The following table holds 8 crystals that contain magnesium. For each of them the density, band gap and Fermi velocity were calculated with r2SCAN+D3(BJ), and the program used was GPAW 26.7.0.

| crystal | structure | density (g/cm³) | band gap (eV) | mean Fermi velocity (×10⁵ m/s) |
|---|---|---|---|---|
| SrMg | CsCl type | 2.567 | 0.0 | 5.225 |
| LiMg2Ag | Heusler | 3.807 | 0.0 | 11.058 |
| MgSiSb2 | P3m1 | 4.067 | 0.0 | 3.376 |
| MgSe2 | CdI2 type | 4.555 | 0.0 | 4.265 |
| MgCu | CsCl type | 4.925 | 0.0 | 12.072 |
| LiMg2Hg | Heusler | 5.699 | 0.0 | 11.671 |
| MgAg | CsCl type | 6.250 | 0.0 | 13.834 |
| MgAu | CsCl type | 10.694 | 0.0 | 14.093 |

The density ranges from 2.567 g/cm³ for SrMg up to 10.694 g/cm³ for MgAu. Crystals with a higher density mostly have a higher Fermi velocity as well. MgSiSb2 and SrMg go against this. Although MgSiSb2 has the higher density of the two (4.067 g/cm³ and 2.567 g/cm³), its Fermi velocity of 3.376 ×10⁵ m/s is lower than the 5.225 ×10⁵ m/s of SrMg. A clear trend appears in MgCu 4.925 g/cm³, MgAg 6.250 g/cm³, MgAu 10.694 g/cm³: as one element moves down its group, the density goes up at each step.